# Crystals of space group P6_3/mmc: band gaps

Listed are 10 crystals of space group P6_3/mmc together with their band gaps. The numbers come from calculations with MS2, run in GPAW 26.7.0. The crystal structures were relaxed beforehand with PBE, a different method from the one used for the values here. Keep in mind that the mean atomic mass is simply worked out from the formula and is not an output of the calculations.

| crystal | band gap (eV) | mean atomic mass (u) |
|---|---|---|
| NaLiS2 | 1.92 | 23.51 |
| AlGaO3 | 2.78 | 28.94 |
| ScN | 0.80 | 29.48 |
| YAlO3 | 3.85 | 32.78 |
| ZrAl2 | 0.00 | 48.40 |
| GaNi2 | 0.00 | 62.37 |
| Cu | 0.00 | 63.55 |
| WN2 | 1.31 | 70.62 |
| Ge | 0.00 | 72.63 |
| InNi2 | 0.00 | 77.40 |

The band gap mostly runs against the mean atomic mass. Crystals whose mean atomic mass is higher generally show a smaller band gap. A case that breaks the pattern is WN2. Its mean atomic mass of 70.62 u is higher than the 48.40 u of ZrAl2, and yet its band gap, at 1.31 eV, is larger than the 0.00 eV of ZrAl2. A similar mean atomic mass does not guarantee a similar band gap. Compare AlGaO3 (28.94 u, 2.78 eV) with ScN (29.48 u, 0.80 eV).